Computed defect formation energy and outward shift of the neighbours for a set of point defects in crystals that contain hydrogen

We calculated the defect formation energy and outward shift of the neighbours of 7 point defects in crystals that contain hydrogen with PBE as implemented in Quantum ESPRESSO 7.5, and the values are collected in the table.

```
crystal    crystal structure                                      defect  defect formation energy (eV)  mean outward shift of neighbours (Å)
LiFePHO5                 P-1   O vacancy (site 1 of 5), cell of 35 atoms                         3.919                                −1.218
ScHO2                   Pnma                 H vacancy, cell of 31 atoms                         3.007                                 0.074
Zr4H7O                 P-43m                Zr vacancy, cell of 23 atoms                         2.855                                 0.077
CsH                CsCl type                Cs vacancy, cell of 31 atoms                         1.947                                 0.142
ZrTiH2                 P-4m2  H vacancy (next to 4 Ti), cell of 31 atoms                         0.948                                −0.081
FeH4Cl2O2               C2/m                 H vacancy, cell of 35 atoms                         0.734                                 0.085
InHF2                 P4/mmm                 H vacancy, cell of 31 atoms                         0.422                                 0.205
```

The outward shift of the neighbours ranged from −1.218 Å for the O vacancy in LiFePHO5 to 0.205 Å for the H vacancy in InHF2. When the crystals were compared pairwise, the one with the higher defect formation energy usually had the smaller outward shift of the neighbours. Compared with the H vacancy in ZrTiH2, the Zr vacancy in Zr4H7O had a higher defect formation energy (2.855 eV against 0.948 eV) but a larger outward shift of the neighbours (0.077 Å against −0.081 Å), contrary to the trend.

Only neutral defects were considered, with energies referenced to exchange of atoms with the pure elements.